The table below lists the work function and mean nearest-neighbour distance of 12 films with (110) faces, all calculated with PBE in SIESTA 5.4.2.

```
crystal        crystal structure                     film  work function (eV)  mean nearest-neighbour distance (Å)
Co(110)                      fcc                    6.2 Å                 4.0                               2.3815
La2ZnAu(110)              P4/mmm                    8.0 Å                 2.3                               3.1730
Li2AlAg(110)               F-43m                    4.4 Å                 3.1                               2.6458
In5As3N2(110)                  –   11 Å, N at the surface                 4.4                               2.4030
Ti2ZnSn(110)                Pmmm                    7.1 Å                 3.9                               2.7828
TiN(110)               rock salt                    7.5 Å                 2.8                               2.0332
HfCoSi(110)                    –   8 Å, Co at the surface                 3.4                               2.3848
AlRu(110)                      –  11 Å, Al at the surface                 4.5                               2.5905
TiRu(110)              CsCl type                    4.4 Å                 4.0                               2.5352
WP(110)                   I4_1md                    3.4 Å                 4.3                               2.4105
TiNiCu(110)                 I4mm                    6.6 Å                 4.2                               2.4821
Cr3Co5W2(110)                  –    9 Å, W at the surface                 4.3                               2.4594
```

Between the mean nearest-neighbour distance and the work function there is no clear relation in this table. Although the mean nearest-neighbour distance is almost equal for HfCoSi(110) (2.3848 Å) and WP(110) (2.4105 Å), the work function differs markedly, 3.4 eV against 4.3 eV. The largest work function in the table belongs to AlRu(110) (4.5 eV), the smallest to La2ZnAu(110) (2.3 eV).